We calculated the band gaps of 8 crystals of space group P4/nmm that contain oxygen with LDA, using GPAW. The table collects the results. Structure relaxation was done separately, with PBEsol. Mean atomic mass is given for reference. It is determined by the formula, not computed.

| crystal | mean atomic mass (u) | band gap (eV) |
|---|---|---|
| CuBiTeO | 104.03 | 0.00 |
| CuBiSeO | 91.87 | 0.24 |
| WO3 | 57.96 | 0.26 |
| KTiBiO4 | 51.42 | 2.12 |
| RbNaO | 41.49 | 0.80 |
| KLaTiO4 | 41.41 | 2.38 |
| NbPO5 | 29.12 | 3.21 |
| Li2TiGeO5 | 23.82 | 3.52 |

Crystals with a larger band gap mostly have a lower mean atomic mass. KTiBiO4 and RbNaO go against this. KTiBiO4 has the larger band gap, 2.12 eV to 0.80 eV, while its mean atomic mass of 51.42 u is higher than the 41.49 u of RbNaO. Mean band gap: 2.67 eV for the 3 crystals that contain titanium, 0.90 eV for all others.